This brief covers 11 crystals of space group Cm that contain phosphorus. The volume per atom and density in the table come from my PBE calculations in VASP 6.6.1. I took the mean atomic mass from the formula, not from the calculations.

```
crystal	volume per atom (Å³)	density (g/cm³)	mean atomic mass (u)
Al2GaP3	20.9	2.87	36.10
LiPSe2	20.8	3.90	48.96
AlInP2	23.4	3.61	50.94
Ga5AsP4	21.4	4.25	54.74
ZnCdPBr	25.2	4.76	72.17
GaIn2AsP2	25.5	4.74	72.71
AlGaIn4As3P3	26.0	4.66	72.81
AlIn4BAs5P	25.1	4.98	75.22
Ga4Sb2AsP	26.1	5.00	78.54
Ga5InSb3AsP2	26.7	5.01	80.47
GaIn5Sb4AsP	32.4	5.29	103.06
```

Of all entries, GaIn5Sb4AsP shows the largest volume per atom, 32.4 Å³. At the other end is LiPSe2, with 20.8 Å³. As a rule, the mean atomic mass is higher where the volume per atom is larger, with some exceptions. GaIn2AsP2 and AlIn4BAs5P do not fit the tendency. With 25.5 Å³ against 25.1 Å³, GaIn2AsP2 has the larger volume per atom, while its mean atomic mass of 72.71 u is lower than the 75.22 u of AlIn4BAs5P. The 3 crystals that contain antimony have a mean volume per atom of 28.4 Å³. The others average 23.5 Å³.